For 12 crystals of space group R3m, the following table gives the volume per atom and density as calculated with PBEsol in VASP.

<table>
<tr><th>crystal</th><th>volume per atom (Å³)</th><th>density (g/cm³)</th></tr>
<tr><td>Cd5Te4Se</td><td>32.980</td><td>5.80</td></tr>
<tr><td>InBiSbAs</td><td>26.914</td><td>8.03</td></tr>
<tr><td>HgPbS2</td><td>26.465</td><td>7.40</td></tr>
<tr><td>Si5Ge6Sn3</td><td>24.054</td><td>4.60</td></tr>
<tr><td>Al4InAs3P2</td><td>22.863</td><td>3.70</td></tr>
<tr><td>Na2Li2TeO</td><td>18.958</td><td>2.97</td></tr>
<tr><td>BaSr2TiWO8</td><td>15.533</td><td>5.53</td></tr>
<tr><td>TaGe2B</td><td>15.007</td><td>9.32</td></tr>
<tr><td>AlRu8W3</td><td>14.623</td><td>13.13</td></tr>
<tr><td>AlIn4N5</td><td>14.477</td><td>6.38</td></tr>
<tr><td>CaScGaN2</td><td>13.881</td><td>4.37</td></tr>
<tr><td>TiNbSiC</td><td>13.313</td><td>5.64</td></tr>
</table>

Cd5Te4Se has the largest volume per atom in the table, 32.980 Å³, and TiNbSiC has the smallest, 13.313 Å³. The table shows no clear relation between the density and the volume per atom. Density depends only on the mean atomic mass and the volume per atom. In units of u and Å³, the density in g/cm³ is 1.6605 times mass over volume.